The density, volume per atom and degree of spin polarisation near the Fermi level in this table came from r2SCAN calculations run in the unnamed code, one for each of the 12 crystals of space group Fm-3m.

| crystal | density (g/cm³) | volume per atom (Å³) | degree of spin polarisation (%) |
|---|---|---|---|
| TiCu7 | 8.376 | 12.2 | 56.8 |
| Fe7Co | 7.828 | 11.9 | 71.4 |
| ZrCuF6 | 3.461 | 16.1 | 100.0 |
| MnFe7 | 7.425 | 12.5 | 63.0 |
| Na2OsBr6 | 4.495 | 29.4 | 100.0 |
| Fe7Cu | 7.873 | 12.0 | 68.6 |
| TiCoF6 | 3.172 | 14.4 | 100.0 |
| KBaTi2O6 | 4.909 | 12.5 | 92.6 |
| Ba2NaOsO6 | 6.837 | 14.2 | 92.4 |
| Fe7Ru | 8.123 | 12.6 | 53.6 |
| K2OsBr6 | 4.478 | 30.8 | 100.0 |
| Rb2OsBr6 | 4.829 | 32.1 | 100.0 |

As a tendency rather than a strict rule, the crystals with the higher degrees of spin polarisation near the Fermi level had the lower densities. An exception we marked was TiCu7. Its degree of spin polarisation near the Fermi level of 56.8 % was higher than the 53.6 % of Fe7Ru, but its density of 8.376 g/cm³ came out higher than the 8.123 g/cm³ of Fe7Ru.